This table gives density of states near the Fermi level and maximum shift of a host atom for 11 point defects in crystals that contain antimony. The values are not measured. They were calculated with PBEsol, using VASP.

```
crystal	crystal structure	defect	DOS within 0.4 eV of the Fermi level (states/eV per atom)	max. shift of a host atom (Å)
NiCuSb2	P-3m1	Sb vacancy, cell of 35 atoms	0.42	0.2
CaSb2	Cmcm	Ca vacancy, cell of 29 atoms	0.37	0.2
In7Au4Sb	Amm2	In vacancy (site 2 of 5), cell of 23 atoms	0.36	0.1
MnNiSb	half-Heusler	Ni vacancy, cell of 23 atoms	0.36	0.1
Cu8Sb3As	P4mm	As-on-Sb antisite (site 3 of 3), cell of 24 atoms	0.32	0.2
Ga3SbAsP	P3m1	As vacancy, cell of 23 atoms	0.22	1.7
AlInSbN	R3m	Sb vacancy, cell of 27 atoms	0.21	0.6
MgAgSb	I-4m2	Ag-on-Mg antisite, +1.2% biaxial strain in the (001) plane, cell of 24 atoms	0.19	0.1
TlSbPBr	R3m	Tl-on-Sb antisite, cell of 28 atoms	0.18	0.1
In2SbP	P3m1	P-on-In antisite (next to 1 P and 3 Sb), cell of 36 atoms	0.15	0.2
Ga2InSb2As	P3m1	As-on-Sb antisite (next to 4 Ga), cell of 24 atoms	0.10	0.1
```

- Among these crystals, the density of states near the Fermi level ranges from 0.10 states/eV per atom for the As-on-Sb antisite in Ga2InSb2As to 0.42 states/eV per atom for the Sb vacancy in NiCuSb2.
- Knowing the maximum shift of a host atom of a crystal in this table does not tell us much about its density of states near the Fermi level.
- If we take the 3 crystals that contain phosphorus, their average density of states near the Fermi level is 0.18 states/eV per atom. The remaining crystals average 0.29 states/eV per atom.